### Calculated band gap, lattice parameter a and Young's modulus of crystals of space group P6_3/mmc

The band gap, lattice parameter a and Young's modulus of 6 crystals of space group P6_3/mmc appear in the table that follows. They come from calculations with r2SCAN+D3(BJ)-ATM, carried out in the unnamed plane-wave code. The mean atomic mass is not a result of the calculations. It follows directly from the chemical formula.

```
crystal  mean atomic mass (u)  band gap (eV)   a (Å)  Young's modulus (GPa)
GaSe                     74.3            1.5  3.7576                     46
InSe                     96.9            0.9  4.0260                     36
GaTe                     98.7            0.6  4.0731                     39
RuSe2                    86.3            0.0  3.4316                     53
LaGaAu                  135.2            0.0  4.5969                    101
TaC                      96.5            0.0  3.6848                    197
```

Crystals with a higher Young's modulus tend, on the whole, to have a smaller band gap. Compare GaSe with InSe. The Young's modulus of GaSe is higher (46 GPa against 36 GPa), while its band gap is larger (1.5 eV against 0.9 eV). Looking down the Young's modulus column, the values run from 36 GPa for InSe up to 197 GPa for TaC. Taking the 3 crystals that contain selenium on their own, we find a mean Young's modulus of 45 GPa. For the remainder the mean is 112 GPa.